**Maximum gap near the Fermi level and maximum atomic spin moment calculated for point defects in crystals that contain oxygen**

The table summarizes the maximum gap near the Fermi level and maximum atomic spin moment computed for 9 point defects in crystals that contain oxygen, using the PBEsol method as implemented in GPAW 26.7.0.

| crystal | crystal structure | defect | max. gap near the Fermi level (eV) | max. spin moment of an atom (μB) |
|---|---|---|---|---|
| Co3O4 | Fd-3m | Mg-doped, cell of 28 atoms | 0.23 | 2.16 |
| Fe2TeSO8F2 | C2 | O vacancy (site 3 of 4), cell of 27 atoms | 0.58 | 3.91 |
| CrBO3 | R-3c | 16.7% Cl | 0.64 | 3.10 |
| MnN2O6 | Pa-3 | Ag-doped, cell of 36 atoms | 1.10 | 4.18 |
| TiO2 | I4_1/amd | 25% V, +0.75% biaxial strain in the (001) plane | 1.57 | 0.84 |
| ScIn3O6 | R3 | 8.33% Cd | 1.88 | 0.07 |
| Y2O3 | P6/mmm | Y vacancy, cell of 29 atoms | 2.60 | 0.12 |
| HfTiO4 | P2_1/m | 6.25% F | 3.18 | 0.42 |
| Zr2HfTiO8 | P-42m | La-doped, cell of 24 atoms | 3.28 | 0.08 |

The largest maximum gap near the Fermi level is found for La-doped Zr2HfTiO8 (3.28 eV), the smallest for Mg-doped Co3O4 (0.23 eV). As a general tendency, crystals whose maximum gap near the Fermi level is larger have a smaller maximum atomic spin moment. An exception is provided by Ag-doped MnN2O6 and Mg-doped Co3O4: Ag-doped MnN2O6 has the larger maximum gap near the Fermi level (1.10 eV against 0.23 eV), yet its maximum atomic spin moment is larger (4.18 μB against 2.16 μB). HfTiO4 with 6.25% F and ScIn3O6 with 8.33% Cd do not follow the tendency either. With 3.18 eV against 1.88 eV, the maximum gap near the Fermi level of HfTiO4 with 6.25% F is larger, but its maximum atomic spin moment is larger (0.42 μB against 0.07 μB). The mean maximum gap near the Fermi level is 2.68 eV for the 3 members that contain titanium and 1.17 eV for the remainder of the set.